## Table of density of states near the Fermi level, maximum atomic spin moment and degree of spin polarisation near the Fermi level for crystals of four elements

Using SIESTA at the optB88-vdW level, the density of states near the Fermi level, maximum atomic spin moment and degree of spin polarisation near the Fermi level were obtained for 11 crystals of four elements. They are listed below. Before these calculations, the structures were relaxed with PBEsol. The mean atomic mass is not a calculated result. It follows from the formula.

\begin{tabular}{lrrrr}
\hline
crystal & mean atomic mass (u) & DOS within 0.2 eV of the Fermi level (states/eV per atom) & max. spin moment of an atom (μB) & degree of spin polarisation (\%) \\
\hline
MnFePd3Pt3 (Amm2) & 126.91 & 0.746 & 3.7 & 4.2 \\
NaLaRu2O6 (P4/mmm) & 46.00 & 0.692 & 0.2 & 8.8 \\
ZrNbCrN3 (Imm2) & 46.36 & 0.463 & 2.4 & 10.8 \\
Mn2Ni4HgSi (R-3m) & 71.67 & 0.620 & 3.2 & 15.8 \\
NbCrMoN3 (Imm2) & 47.15 & 0.435 & 2.5 & 23.1 \\
MnFe2Ni4Pt (Pmm2) & 74.56 & 0.963 & 3.1 & 32.6 \\
MnFeNi5Pt (P4/mmm) & 74.92 & 0.767 & 3.2 & 34.3 \\
CrNiPd2O4 (P2/m) & 48.44 & 0.561 & 2.4 & 59.3 \\
VRuBi2O6 (P4/mmm) & 66.60 & 0.607 & 1.0 & 59.9 \\
Fe3CoNiPt (P4mm) & 80.04 & 1.028 & 2.9 & 69.4 \\
Fe3NiPdPt (P4mm) & 87.95 & 1.024 & 3.0 & 71.5 \\
\hline
\end{tabular}

There is a general tendency for the maximum atomic spin moment to increase with the mean atomic mass. The tendency does not hold for Fe3CoNiPt and Mn2Ni4HgSi. Although Fe3CoNiPt has the higher mean atomic mass of the two (80.04 u, 71.67 u), its maximum atomic spin moment of 2.9 μB is smaller than the 3.2 μB of Mn2Ni4HgSi. NaLaRu2O6 and ZrNbCrN3 have nearly the same mean atomic mass (46.00 u and 46.36 u) but clearly different maximum atomic spin moments (0.2 μB and 2.4 μB).